We calculated band gaps for 9 crystals that contain arsenic with HSE06@PBE, using GPAW, and put the results in the table below. The atomic positions and cells were relaxed with PBE+D3(BJ) first. The mean atomic mass follows directly from the chemical formula, so no calculation was needed for it.

```
crystal    structure  mean atomic mass (u)  band gap (eV)
Sb2AsI2Cl     Pmc2_1                 101.3           0.83
GeAsSe          Pnna                  75.5           1.93
SbAsSeSI2       P2_1                  93.6           1.95
As2S3            P-1                  49.2           2.40
LiAsNF           R3m                  28.7           2.54
SbAsI3Cl3         P3                  85.5           3.25
AsPH8F2           Cm                  12.7           6.06
Si3As2O9      P6_3/m                  27.0           6.35
AsPO4           Pnma                  28.3           6.36
```

Of all the crystals listed, AsPO4 comes out with the largest band gap, 6.36 eV, while Sb2AsI2Cl has the smallest, 0.83 eV. Crystals with a higher mean atomic mass mostly have a smaller band gap.

One exception is SbAsI3Cl3 against As2S3: SbAsI3Cl3 has the higher mean atomic mass (85.5 u versus 49.2 u), but its band gap is larger, 3.25 eV versus 2.40 eV. If you only looked at mean atomic mass, you'd call LiAsNF (28.7 u) and AsPO4 (28.3 u) alike. Their band gap of 2.54 eV and 6.36 eV says otherwise.

Keep in mind that some of these crystals exist only on paper, and calculations of this kind can't say whether every one of them can be made.